## Crystals of three elements and their bulk modulus and mean nearest-neighbour distance

We report the bulk modulus and mean nearest-neighbour distance of 13 crystals of three elements. The values were obtained from PET-OMat-S calculations in UPET.

\begin{tabular}{lrr}
\hline
crystal & bulk modulus (GPa) & mean nearest-neighbour distance (Å) \\
\hline
Nb4AsP3 (C2) & 178 & 2.5558 \\
Fe4Co3Ni (Im-3m) & 167 & 2.4611 \\
Al3As2P (C222\_1) & 72 & 2.4231 \\
MgAgP (P-62m) & 79 & 2.6391 \\
Nb3Co2Mo (Fmm2) & 205 & 2.5552 \\
CoPd2Pt (P2/m) & 170 & 2.7264 \\
ThAl4Co (Cmcm) & 100 & 2.5808 \\
AlNi2Cu3 (Pm) & 152 & 2.4988 \\
SrMnF6 (Fm-3m) & 50 & 1.9118 \\
NbTeO (Pmn2\_1) & 92 & 2.3253 \\
Ti2Nb3Ge3 (P6\_3/mcm) & 158 & 2.6398 \\
FeCoB2 (Amm2) & 281 & 1.9685 \\
AlGa2Sb3 (Imm2) & 47 & 2.6911 \\
\hline
\end{tabular}

In this table, the bulk modulus and the mean nearest-neighbour distance show no clear relation.